# Mean nearest-neighbour distance and density of crystals that contain tellurium

We used VASP 6.6.1 with PBE to calculate the mean nearest-neighbour distance and density of 8 crystals that contain tellurium. The table shows what came out. The mean atomic mass column is simply worked out from each formula.

```
crystal       structure  mean atomic mass (u)  mean nearest-neighbour distance (Å)  density (g/cm³)
SnPb4Te4Se          R3m                 153.7                               3.2013              7.5
TiPbTe3            Amm2                 127.6                               2.7825              6.3
TeO3               Pnma                  43.9                               1.9449              5.9
Sc2GaSbTe5Se         Pm                  99.8                               2.8145              5.3
MgZn5Cd2Te8        P3m1                  99.8                               2.7146              5.2
Li3SbTe4           Pmm2                  81.6                               2.7115              4.1
Mg2ZnTe2S          P3m1                  66.9                               2.6033              3.8
Mg5TeSeS3          Imm2                  42.4                               2.5273              2.7
```

When we compare the mean atomic mass with the density, we see that a higher mean atomic mass usually comes with a higher density. MgZn5Cd2Te8 and TeO3 depart from this pattern. The mean atomic mass is higher for MgZn5Cd2Te8 (99.8 u) than for TeO3 (43.9 u), yet the density of MgZn5Cd2Te8, at 5.2 g/cm³, is lower than the 5.9 g/cm³ found for TeO3. Although MgZn5Cd2Te8 has the heavier atoms, they are spread over more volume, 31.773 Å³ versus 12.428 Å³ for TeO3. That is why MgZn5Cd2Te8 is the less dense of the two.